### Bulk modulus, formation energy and Young's modulus of crystals that contain arsenic

Calculated bulk modulus, formation energy and Young's modulus of 14 crystals that contain arsenic are given below. Method: MACE-MPA-0. Program: MACE 0.3.16.

```
crystal             bulk modulus (GPa)  formation energy (eV/atom)  Young's modulus (GPa)
Ba2CoAgAs2 (Pmm2)                 42.8                     -0.6110                     65
In3SbAs2 (Imm2)                   45.5                     -0.1914                     47
In3SbAs2 (Cmc2_1)                 46.0                     -0.2033                     51
Al2Ga3Bi2As3 (R3m)                47.1                     -0.1501                     52
Al2InSb2As (Cm)                   50.0                     -0.2055                     59
InAs (wurtzite)                   52.6                     -0.2558                     58
Al2GaSb2As (Imm2)                 54.1                     -0.2300                     69
AlGaIn3As5 (R3m)                  55.3                     -0.2842                     61
Ca4AsPO (I4mm)                    57.2                     -1.7315                     93
BeCdSn2As4 (I-42m)                58.0                     -0.1421                     59
AlAs (Pa-3)                       62.4                     -0.3402                     88
Al2Ga4As3P3 (P1)                  80.8                     -0.4456                    100
Nb2AsPO10 (P-4m2)                 87.3                     -2.3072                    118
Mo2AsN (Pmm2)                    223.9                     -0.0903                    146
```

The bulk modulus of Mo2AsN, 223.9 GPa, is the highest in the table. That of Ba2CoAgAs2, 42.8 GPa, is the lowest. In most cases, the higher the bulk modulus, the higher the Young's modulus. Compare InAs and Ba2CoAgAs2: bulk modulus 52.6 GPa against 42.8 GPa, Young's modulus 58 GPa against 65 GPa. Here the higher bulk modulus comes with a Young's modulus that is lower.